# Crystals of space group R3m that contain nitrogen and their band gap and birefringence

The table lists the band gap and birefringence of 11 crystals of space group R3m that contain nitrogen. All values were calculated with PBEsol in VASP.

\begin{tabular}{lrr}
\hline
crystal & band gap (eV) & birefringence, extraordinary less ordinary index \\
\hline
LiCNO & 4.7 & 0.3318 \\
LiCSN & 4.3 & 0.3437 \\
CsNO3 & 3.2 & -0.1851 \\
GaBN2 & 2.8 & 0.0517 \\
AlGaB2N4 & 2.6 & 0.0080 \\
ScBN2 & 2.5 & -0.0547 \\
ScGaN2 & 2.2 & -0.0684 \\
CuCSN & 2.1 & 0.5817 \\
CuSeCN & 1.8 & 0.4415 \\
CuCNO & 1.4 & 0.5845 \\
ScAl2GaN4 & 1.3 & -0.0638 \\
\hline
\end{tabular}

Compare the birefringence with the band gap. No clear pattern appears.